Results for crystals of three elements: static permittivity, volume per atom and electronic permittivity

We calculated the static permittivity, volume per atom and electronic permittivity of 7 crystals of three elements with PBEsol, using the unnamed plane-wave code. The results are collected in the table.

```
crystal	structure	static relative permittivity	volume per atom (Å³)	electronic relative permittivity
B4As3P	Cm	9.76	13.012	9.634
Ca2VN3	C2/c	17.30	13.694	7.074
CdTiO3	R-3	22.11	11.693	5.777
Hf3SnO8	P2	20.05	12.090	4.743
Hf3SnO8	Immm	23.78	12.432	4.710
LiYS2	I-42d	7.36	24.767	4.460
Ca2BrF3	R3m	7.56	17.500	2.725
```

Of the crystals in the table, LiYS2 has the largest volume per atom (24.767 Å³) and CdTiO3 the smallest (11.693 Å³). In most cases, the crystals with a higher static permittivity are those with a smaller volume per atom. The tendency does not hold for Ca2VN3 and B4As3P. With 17.30 against 9.76, Ca2VN3 has the higher static permittivity, but with 13.694 Å³ against 13.012 Å³, its volume per atom is larger.